Density, mean nearest-neighbour distance and formation energy of crystals that contain barium

For 11 crystals that contain barium, the density, mean nearest-neighbour distance and formation energy shown below come from calculations with MACE-MPA-0, run in MACE 0.3.16. No calculation was needed for the mean atomic mass, which the formula determines.

```
crystal      structure  density (g/cm³)  mean atomic mass (u)  mean nearest-neighbour distance (Å)  formation energy (eV/atom)
BaTl2         P6_3/mmc             8.54                182.03                                3.294                     −0.3802
BaSrHfSnO6         I-4             7.20                 61.81                                2.215                     −2.9528
Ba2ScTaO6         Pmm2             6.81                 59.66                                2.178                     −3.2754
BaAgAs        P6_3/mmc             6.27                106.71                                2.952                     −0.7955
Ba3Cu4PbTe8       I4mm             6.26                118.39                                2.832                     −0.7478
BaCaSn2O6           Pm             5.97                 51.08                                2.177                     −2.2891
BaSn              Cmcm             5.36                128.02                                3.322                     −0.7113
Ba2CdS3           Pnma             4.60                 80.54                                2.777                     −1.6157
Ba3ZnP2S        P4/mmm             4.01                 81.63                                2.743                     −1.2086
BaCa2As2        Cmc2_1             3.89                 73.47                                3.025                     −1.1404
BaMg2         P6_3/mmc             3.05                 61.98                                3.423                     −0.0833
```

- By and large, the larger the mean nearest-neighbour distance, the higher the formation energy.
- BaCa2As2 and Ba3Cu4PbTe8 go against this tendency. BaCa2As2 has the larger mean nearest-neighbour distance (3.025 Å against 2.832 Å), yet its formation energy is lower than that of Ba3Cu4PbTe8: −1.1404 eV/atom compared with −0.7478 eV/atom.
- BaMg2 tops the list for formation energy with −0.0833 eV/atom, while Ba2ScTaO6 comes last with −3.2754 eV/atom.